# Tellurium vacancies: outward shift of the neighbours, gap between filled and empty levels and maximum shift of a host atom

The table holds calculated outward shift of the neighbours, gap between filled and empty levels and maximum shift of a host atom. It covers 8 tellurium vacancies. The calculations used PBE+D3(BJ) in GPAW.

| crystal | crystal structure | defect | mean outward shift of neighbours (Å) | gap between filled and empty levels (eV) | max. shift of a host atom (Å) |
|---|---|---|---|---|---|
| W2TeS3 | P3m1 | Te vacancy, cell of 23 atoms | -0.09 | 0.40 | 0.1 |
| Ga4TeSe2S | P3m1 | Te vacancy, cell of 31 atoms | -0.33 | 0.32 | 0.3 |
| W4Te3S5 | Pm | Te vacancy (site 1 of 3), cell of 23 atoms | -0.13 | 0.15 | 0.2 |
| Bi5SbTe6 | P3m1 | Te vacancy (site 6 of 6), cell of 35 atoms | -0.15 | 0.11 | 0.3 |
| WMo3Te2Se6 | P3m1 | Te vacancy (site 2 of 2), cell of 35 atoms | -0.05 | 0.07 | 0.1 |
| Ga2TeSe | P-3m1 | Te vacancy, cell of 31 atoms | -0.30 | 0.00 | 0.3 |
| MoTeS | P-3m1 | Te vacancy, −0.8% biaxial strain in the (0001) plane, cell of 23 atoms | -0.06 | 0.00 | 0.1 |
| WTeS | P-6m2 | Te vacancy, cell of 23 atoms | -0.14 | 0.00 | 0.2 |

No consistent relation between the gap between filled and empty levels and the outward shift of the neighbours appears in this set.